Listed below are 14 point defects in crystals that contain phosphorus together with their outward shift of the neighbours, defect formation energy and maximum shift of a host atom, as calculated in UPET at the PET-OMAD-S level.

| crystal | crystal structure | defect | mean outward shift of neighbours (Å) | defect formation energy (eV) | max. shift of a host atom (Å) |
|---|---|---|---|---|---|
| ScAlAsP | Pmn2_1 | As-on-Al antisite, cell of 32 atoms | 0.051 | 1.398 | 0.14 |
| Al6AsP5 | P-4m2 | As-on-P antisite (site 3 of 3), cell of 48 atoms | 0.058 | 0.301 | 0.06 |
| Ga4P3N | P-43m | Ga-on-P antisite, cell of 32 atoms | 0.085 | 2.104 | 0.20 |
| Al2InAuP4 | Pmm2 | P vacancy (next to 2 Al and 2 Au), cell of 31 atoms | 0.599 | 1.230 | 0.74 |
| Ga3SbAsP | Imm2 | As vacancy, cell of 29 atoms | -0.291 | 2.891 | 0.58 |
| CaMgHf2P4 | P4/mmm | Mg-on-Hf antisite, cell of 64 atoms | 0.080 | 2.227 | 0.12 |
| GaIn2AsP2 | P3m1 | In vacancy (next to 3 As and 1 P), cell of 23 atoms | -0.264 | 3.083 | 0.29 |
| Al6Sb2AsP3 | C2 | As-on-Sb antisite, cell of 36 atoms | -0.139 | -0.793 | 0.15 |
| Al3GaSb2P2 | P-4m2 | P-on-Al antisite (next to 2 P and 2 Sb), cell of 32 atoms | -0.008 | 1.871 | 0.06 |
| NiMoP | P-62m | P-on-Mo antisite, cell of 27 atoms | 0.011 | 2.245 | 0.40 |
| In4Sb3P | P-4m2 | Sb-on-P antisite, cell of 32 atoms | 0.192 | 0.052 | 0.19 |
| TiWPC | P-6m2 | C vacancy, cell of 31 atoms | 0.022 | 1.222 | 0.09 |
| AlGaInSb2P | C222_1 | Sb-on-P antisite, cell of 24 atoms | 0.190 | 0.503 | 0.22 |
| CaZn2P2 | C2/m | Ca vacancy, +1.5% biaxial strain in the (10-10) plane, cell of 29 atoms | 0.009 | 4.419 | 0.08 |

The crystals the Mg-on-Hf antisite in CaMgHf2P4 and the P-on-Mo antisite in NiMoP have nearly the same defect formation energy (2.227 eV and 2.245 eV) but clearly different maximum shifts of a host atom (0.12 Å and 0.40 Å). The defect formation energy and the maximum shift of a host atom show no obvious connection across these crystals. The energies below are for neutral defects, where atoms are exchanged with the pure elements.